The table lists the lattice parameters a of 7 crystals of space group P4/mmm that contain silver, calculated with r2SCAN+rVV10 in VASP. No calculation is needed for the mean atomic mass, which is fixed by the formula.

| crystal | a (Å) | mean atomic mass (u) |
|---|---|---|
| AgAu | 2.872 | 152.4 |
| AgBiTe2 | 4.370 | 143.0 |
| InAgO | 3.418 | 79.6 |
| Ag2ClF | 3.735 | 67.5 |
| AlAg | 2.860 | 67.4 |
| GaAgO2 | 3.766 | 52.4 |
| CaAg2H2Cl2 | 4.060 | 47.0 |

In this set, the lattice parameter a does not follow the mean atomic mass in any clear way. A close match in mean atomic mass (67.5 u for Ag2ClF, 67.4 u for AlAg) does not carry over to lattice parameter a, which is 3.735 Å for Ag2ClF and 2.860 Å for AlAg. Of the crystals in the table, AgBiTe2 has the largest lattice parameter a, at 4.370 Å, and AlAg has the smallest lattice parameter a, at 2.860 Å.